Lattice parameter c and maximum zone-centre phonon frequency without LO shift of crystals of the NiAs type

The table summarizes the lattice parameter c and maximum zone-centre phonon frequency without LO shift computed for 11 crystals of the NiAs type, using the PET-OMat-S method as implemented in UPET 0.3.1. The mean atomic mass column is determined by the formula of each crystal, not by the calculations.

```
crystal  c (Å)  max. phonon at Γ, no LO shift (cm⁻¹)  mean atomic mass (u)
PbS       7.32                                   234                 119.6
CrN       5.12                                   646                  33.0
CoRh      8.36                                   248                  80.9
PdTe      5.71                                   168                 117.0
CoTe      5.33                                   215                  93.3
NiSb      5.16                                   255                  90.2
FeTe      5.01                                   167                  91.7
TiSn      6.91                                   261                  83.3
RhSn      5.72                                   189                 110.8
PbTe      7.99                                   105                 167.4
PbSe      7.56                                   144                 143.1
```

With 646 cm⁻¹, the maximum zone-centre phonon frequency without LO shift of CrN is the highest in the set. The lowest maximum zone-centre phonon frequency without LO shift, 105 cm⁻¹, is calculated for PbTe. A higher maximum zone-centre phonon frequency without LO shift is generally accompanied by a lower mean atomic mass, although the trend is not strict. One counterexample is found in PbS, whose maximum zone-centre phonon frequency without LO shift is higher than that of FeTe (234 cm⁻¹ against 167 cm⁻¹) while its mean atomic mass is higher (119.6 u against 91.7 u).